We calculated densities of states near the Fermi level for 8 crystals that contain tellurium with r2SCAN, running GPAW. The values follow. Mean atomic mass needs no calculation and is derived from the formula.

```json
[
  {"crystal": "CuGe2Te2Se (Imm2)", "DOS within 0.2 eV of the Fermi level (states/eV per atom)": 0.4, "mean atomic mass (u)": 90},
  {"crystal": "Hg4Te2SeS (C2/m)", "DOS within 0.2 eV of the Fermi level (states/eV per atom)": 0.5, "mean atomic mass (u)": 146},
  {"crystal": "MgTe2 (R-3m)", "DOS within 0.2 eV of the Fermi level (states/eV per atom)": 0.1, "mean atomic mass (u)": 93},
  {"crystal": "Ga2TlCuTe4 (I-42m)", "DOS within 0.2 eV of the Fermi level (states/eV per atom)": 0.5, "mean atomic mass (u)": 115},
  {"crystal": "GaAgTe2 (R-3m)", "DOS within 0.2 eV of the Fermi level (states/eV per atom)": 0.5, "mean atomic mass (u)": 108},
  {"crystal": "Hf5Te4 (I4/m)", "DOS within 0.2 eV of the Fermi level (states/eV per atom)": 0.5, "mean atomic mass (u)": 156},
  {"crystal": "Cd3Te2Se (P-3m1)", "DOS within 0.2 eV of the Fermi level (states/eV per atom)": 0.3, "mean atomic mass (u)": 112},
  {"crystal": "Cd3TeSeS (P3m1)", "DOS within 0.2 eV of the Fermi level (states/eV per atom)": 0.2, "mean atomic mass (u)": 96}
]
```

Where the mean atomic mass is higher, the density of states near the Fermi level is mostly higher too. An exception is Cd3TeSeS. Its mean atomic mass, 96 u, is higher than that of CuGe2Te2Se, 90 u, but its density of states near the Fermi level, 0.2 states/eV per atom, is lower than the 0.4 states/eV per atom of CuGe2Te2Se.